### Summary of mean nearest-neighbour distance, band gap, formation energy and effective electron mass for crystals that contain tin

The mean nearest-neighbour distance, band gap, formation energy and effective electron mass of 8 crystals that contain tin were calculated with VASP at the PBEsol level and are collected in the table.

| crystal | structure | mean nearest-neighbour distance (Å) | band gap (eV) | formation energy (eV/atom) | electron mass (mₑ) |
|---|---|---|---|---|---|
| Li4Ti2SiSnO10 | P-4m2 | 1.8244 | 3.3 | −2.532 | 2.2 |
| ZrHfTiSnO8 | C222 | 2.0095 | 3.1 | −2.982 | 2.0 |
| WSnO4 | Pnna | 1.9117 | 0.9 | −1.957 | 1.7 |
| SrSn6N8 | Imm2 | 2.0670 | 1.5 | 0.059 | 0.5 |
| Zr2SiSnO8 | Amm2 | 1.9151 | 1.7 | −2.701 | 0.4 |
| Rb2SnPbCl6 | P4/m | 2.9065 | 1.5 | −1.479 | 0.2 |
| Tl2SnBr6 | Fm-3m | 2.8414 | 0.9 | −0.883 | 0.2 |
| K2SnAs2 | Ibam | 2.9155 | 0.9 | −0.392 | 0.2 |

In most cases a crystal with a larger band gap also has a larger effective electron mass. Not every pair fits. Rb2SnPbCl6 has a band gap of 1.5 eV and WSnO4 one of 0.9 eV, yet the effective electron mass of Rb2SnPbCl6 (0.2 mₑ) is smaller than that of WSnO4 (1.7 mₑ). Of the crystals listed, 4 contain oxygen. Their mean band gap is 2.2 eV, compared with 1.2 eV for the rest.